Data for films that contain europium: calculated work function and maximum atomic spin moment

The following data cover 6 films that contain europium. For each, the table gives the work function and maximum atomic spin moment, calculated with PBE in VASP 6.6.1.

| crystal | crystal structure | film | work function (eV) | max. spin moment of an atom (μB) |
|---|---|---|---|---|
| CaEu(11-20) | WC type | 9.7 Å | 2.7 | 6.752 |
| EuGdO2(11-20) | R3m | 3.8 Å | 2.7 | 6.821 |
| EuCd2As2(0001) | P-3m1 | 21.8 Å | 3.4 | 6.601 |
| EuCo2Si2(101) | I4/mmm | 3.6 Å | 4.7 | 6.531 |
| EuGe2(11-20) | P6/mmm | 4.4 Å | 3.8 | 6.552 |
| EuS(001) | rock salt | 5.8 Å | 2.3 | 6.612 |

Broadly, the work function moves against the maximum atomic spin moment: a larger maximum atomic spin moment mostly goes with a smaller work function. EuGdO2(11-20) and EuS(001) show an exception. The maximum atomic spin moment is larger for EuGdO2(11-20) (6.821 μB, against 6.612 μB for EuS(001)), yet the work function of EuGdO2(11-20) is larger: 2.7 eV against 2.3 eV. Among these crystals the work function is largest for EuCo2Si2(101) and smallest for EuS(001), with values of 4.7 eV and 2.3 eV. A similar maximum atomic spin moment does not guarantee a similar work function. For EuCd2As2(0001) and EuS(001) the maximum atomic spin moment is 6.601 μB and 6.612 μB, while the work function is 3.4 eV and 2.3 eV.